Crystals of space group P3m1: elastic constant C44, elastic constant C13 and mean nearest-neighbour distance

This table covers 8 crystals of space group P3m1. It shows elastic constant C44, elastic constant C13 and mean nearest-neighbour distance. These were computed with AM05, using SIESTA.

| crystal | C44 (GPa) | C13 (GPa) | mean nearest-neighbour distance (Å) |
|---|---|---|---|
| WMoN2 | 47.0 | 257.05 | 1.9842 |
| MgZnO2 | 44.8 | 99.15 | 1.9809 |
| TiHgN2 | 17.5 | 89.89 | 1.9544 |
| CdCuS2 | 11.1 | 52.98 | 2.3336 |
| Hg4Se3S | 10.8 | 39.89 | 2.6358 |
| Zn2TeSe | 20.1 | 39.06 | 2.5195 |
| Cd2TeSe | 12.4 | 33.83 | 2.6808 |
| AlGaInAs3 | 31.5 | 32.88 | 2.4942 |

As a rule, a higher elastic constant C13 comes with a smaller mean nearest-neighbour distance. The rule is not strict. WMoN2 and TiHgN2 are one exception. The elastic constant C13 of WMoN2 is higher (257.05 GPa against 89.89 GPa). But its mean nearest-neighbour distance is larger (1.9842 Å against 1.9544 Å). The mean nearest-neighbour distance ranges from 1.9544 Å for TiHgN2 to 2.6808 Å for Cd2TeSe.